Computed Fermi velocity and density of states near the Fermi level for crystals of the Cu3Au type

Here are Fermi velocity and density of states near the Fermi level of 10 crystals of the Cu3Au type. Every number comes from a WC calculation in FLEUR. All calculations use structures relaxed previously with r2SCAN.

| crystal | mean Fermi velocity (×10⁵ m/s) | DOS within 0.2 eV of the Fermi level (states/eV per atom) |
|---|---|---|
| V3Pd | 2.691 | 1.66 |
| PaIr3 | 6.226 | 0.48 |
| Ag3W | 1.775 | 2.12 |
| Fe3Pt | 3.002 | 1.17 |
| TaIr3 | 6.068 | 0.37 |
| MgAg3 | 11.974 | 0.29 |
| Mn3Ge | 1.364 | 1.18 |
| YPt3 | 3.962 | 0.75 |
| YGa3 | 7.579 | 0.41 |
| YAl3 | 7.878 | 0.32 |

- Density of states near the Fermi level and Fermi velocity run against each other here: a higher density of states near the Fermi level mostly comes with a lower Fermi velocity.
- The tendency breaks for V3Pd and Mn3Ge. Although the density of states near the Fermi level of V3Pd (1.66 states/eV per atom) is higher than that of Mn3Ge (1.18 states/eV per atom), the Fermi velocity of V3Pd (2.691 ×10⁵ m/s) is higher than that of Mn3Ge (1.364 ×10⁵ m/s).
- The highest density of states near the Fermi level in the table belongs to Ag3W (2.12 states/eV per atom), the lowest to MgAg3 (0.29 states/eV per atom).